For 10 crystals of space group R-3m, the mean nearest-neighbour distance and formation energy were computed at the SevenNet-l3i5 level with SevenNet. The values are given in the table. The column for mean atomic mass followed from the composition alone and did not depend on the calculations.

```
crystal     mean nearest-neighbour distance (Å)  formation energy (eV/atom)  mean atomic mass (u)
Cu2H3BrO3                                 1.358                     −0.7196                 28.67
Ti2NO                                     2.116                     −2.1478                 31.43
Cs2O                                      2.898                     −0.9916                 93.94
Al2Cu3Rh3                                 2.547                     −0.3230                 69.17
Zr3N2                                     2.303                     −1.4381                 60.34
Sc3Zn2AlO8                                2.008                     −2.8029                 30.04
ScCuF4                                    2.155                     −2.8448                 30.75
BeCu4O6                                   1.894                     −0.7532                 32.65
MgGeN2                                    2.105                     −0.3673                 31.24
CoNiGe4                                   2.429                     −0.2034                 68.02
```

The data showed a general tendency for the mean atomic mass to be higher where the mean nearest-neighbour distance was larger. One deviation concerned ScCuF4 and BeCu4O6. Although ScCuF4 had the larger mean nearest-neighbour distance, with 2.155 Å against 1.894 Å, its mean atomic mass (30.75 u) was lower than that of BeCu4O6 (32.65 u).